## Crystals of space group Pmm2 that contain sulfur and their calculated lattice parameter a, formation energy, minimum optical phonon frequency and maximum zone-centre phonon frequency without LO shift

The following table gives calculated values of lattice parameter a, formation energy, minimum optical phonon frequency and maximum zone-centre phonon frequency without LO shift for 8 crystals of space group Pmm2 that contain sulfur. The calculations were carried out in CP2K 2026.2 at the LDA level.

```
crystal    a (Å)  formation energy (eV/atom)  min. optical phonon at Γ (cm⁻¹)  max. phonon at Γ, no LO shift (cm⁻¹)
HgPb3Te3S   4.42                       -0.31                             24.4                                221.98
CdHgTeS     4.34                       -0.33                             25.6                                246.76
CdPbSeS     4.26                       -0.38                             26.1                                244.14
CdHgSeS     4.20                       -0.41                             29.3                                260.12
ZnHgTeS     4.12                       -0.39                             30.6                                255.41
SnPbSeS     4.13                       -0.48                             32.3                                137.16
ZnHgSeS     3.98                       -0.50                             34.9                                286.16
TiSiS2      3.24                       -0.82                            121.1                                334.92
```

- Of all the crystals listed, HgPb3Te3S shows the largest lattice parameter a (4.42 Å) and TiSiS2 the smallest (3.24 Å).
- As a rule, though not without exceptions, the crystals with a higher minimum optical phonon frequency are those with a smaller lattice parameter a.
- An exception to the trend appears when SnPbSeS is compared with ZnHgTeS. The minimum optical phonon frequency of SnPbSeS, 32.3 cm⁻¹, is higher than that of ZnHgTeS, 30.6 cm⁻¹, and still its lattice parameter a is larger, 4.13 Å against 4.12 Å.
- For the 5 crystals that contain mercury, the mean lattice parameter a is 4.21 Å, and for all other crystals in the table it is 3.88 Å.